## Calculated volume per atom and formation energy for crystals of space group P-1

Calculations with PBE, run in VASP, gave the volume per atom and formation energy of 11 crystals of space group P-1, which are listed in the table. The mean atomic mass in the table was not a result of the calculations but followed from the formula of each crystal. The results did not tell us which of these crystals can actually be made, and some of them have so far existed only on paper.

```
crystal      mean atomic mass (u)  volume per atom (Å³)  formation energy (eV/atom)
SiGeSn2O8                      39                  10.6                      -1.812
ErAlIn3Fe                      99                  21.5                      -0.072
ErMg2Mn6Ni3                    60                  14.5                      -0.025
TiTlAsSe5                      90                  30.9                      -0.501
Pb4AsTe2Br                    155                  33.8                      -0.419
SrMn4As6                       69                  18.8                      -0.153
Na2CuW2O8                      47                  12.8                      -1.866
HfSiGeSnO8                     44                  10.7                      -2.243
Ta2NbMoO8                      57                  11.9                      -2.427
ZrHf3O8                        63                  11.3                      -3.491
BaFe2P2O8                      34                  12.7                      -2.139
```

The highest formation energy in the table was found for ErMg2Mn6Ni3 (-0.025 eV/atom), the lowest formation energy for ZrHf3O8 (-3.491 eV/atom). A higher formation energy tended to go with a larger volume per atom in this set. The tendency did not hold for SiGeSn2O8 and Ta2NbMoO8. Although the formation energy of SiGeSn2O8 was higher (-1.812 eV/atom, compared with -2.427 eV/atom), its volume per atom came out smaller (10.6 Å³, compared with 11.9 Å³). Averaged over the 6 crystals that contain oxygen, the formation energy was -2.330 eV/atom. For the other crystals, the mean was -0.234 eV/atom.